# Calculated effective hole mass and band gap for crystals that contain oxygen

For 6 crystals that contain oxygen, the effective hole mass and band gap were calculated with PBE using SIESTA, and the results are collected below. Before these calculations, all structures had been relaxed with PBEsol. The column for the mean atomic mass is taken from the formula rather than from the calculations. Keep in mind that these calculations say nothing about whether each crystal can be made. Some are known only from calculations.

| crystal | structure | mean atomic mass (u) | hole mass (mₑ) | band gap (eV) |
|---|---|---|---|---|
| NbBiO4 | Cmmm | 61 | 0.361 | 1.379 |
| TaNbO5 | Pmc2_1 | 51 | 1.749 | 1.753 |
| SrHfAl2O6 | P4/mmm | 42 | 0.828 | 2.184 |
| Sc2ZrPbO6 | I-42m | 48 | 1.380 | 2.691 |
| ZrHfSi2O8 | Amm2 | 38 | 1.450 | 2.760 |
| MgTa2O6 | P4_2/mnm | 54 | 1.856 | 2.854 |

The largest band gap belongs to MgTa2O6, and the smallest to NbBiO4. As a rule, the band gap and the effective hole mass go up together here, though not in every case. It does not hold for Sc2ZrPbO6 and TaNbO5. Here the crystal with the larger band gap, Sc2ZrPbO6 (2.691 eV against 1.753 eV), is also the one whose effective hole mass is smaller (1.380 mₑ against 1.749 mₑ).